Computed formation energy, density and mean nearest-neighbour distance for crystals that contain nitrogen

Using PET-OMat-S as implemented in UPET 0.3.1, we computed the formation energy, density and mean nearest-neighbour distance of 11 crystals that contain nitrogen. The table below summarizes these values.

| crystal | structure | formation energy (eV/atom) | density (g/cm³) | mean nearest-neighbour distance (Å) |
|---|---|---|---|---|
| Hf3MoN4 | Pmn2_1 | -1.313 | 12.515 | 2.25 |
| HfTaCN | P4/mmm | -1.185 | 13.973 | 2.24 |
| HfNb2N3 | I4/mmm | -1.274 | 9.903 | 2.19 |
| WMoN2 | Cm | -0.383 | 12.630 | 2.18 |
| MoN | rock salt | -0.125 | 8.935 | 2.17 |
| Ti4CN3 | I4/mmm | -1.580 | 5.220 | 2.12 |
| Hf2Ti3N5 | I4/mmm | -1.773 | 8.968 | 2.12 |
| TiVN2 | P4/mmm | -1.391 | 5.713 | 2.10 |
| Ta3N5 | Imm2 | -0.962 | 10.906 | 2.02 |
| Li4BN2Cl | P4/mmm | -0.928 | 1.239 | 1.88 |
| B6As2PN3 | P31m | 0.015 | 4.187 | 1.72 |

The largest mean nearest-neighbour distance in the table belongs to Hf3MoN4 (2.25 Å), and the smallest belongs to B6As2PN3 (1.72 Å). As a rule, though not without exceptions, a higher density goes along with a larger mean nearest-neighbour distance in this set. Compare Ta3N5 with MoN. The density is higher for Ta3N5 (10.906 g/cm³ against 8.935 g/cm³), but the mean nearest-neighbour distance of Ta3N5 is smaller (2.02 Å against 2.17 Å).